**Crystals of space group P2_12_12_1: band gaps**

The table lists band gaps for 7 crystals of space group P2_12_12_1, calculated with PBE in VASP 6.6.1. All structures were relaxed with PBEsol before these calculations. The mean atomic mass column comes from the chemical formula, not from the calculations.

\begin{tabular}{lrr}
\hline
crystal & band gap (eV) & mean atomic mass (u) \\
\hline
GeF2 & 4.0 & 36.88 \\
SnF2 & 3.2 & 52.24 \\
Ba3B2N4 & 2.5 & 54.40 \\
Ba3B2P4 & 1.6 & 61.95 \\
PdSeS & 0.0 & 72.48 \\
Ba3B2As4 & 1.3 & 81.48 \\
PbF2 & 4.2 & 81.73 \\
\hline
\end{tabular}

Band gap is largest for PbF2, at 4.2 eV, and smallest for PdSeS, at 0.0 eV. Sorting by mean atomic mass gives no recognisable pattern in band gap. For the 3 crystals that contain fluorine, the mean band gap comes to 3.8 eV. The other crystals give 1.4 eV.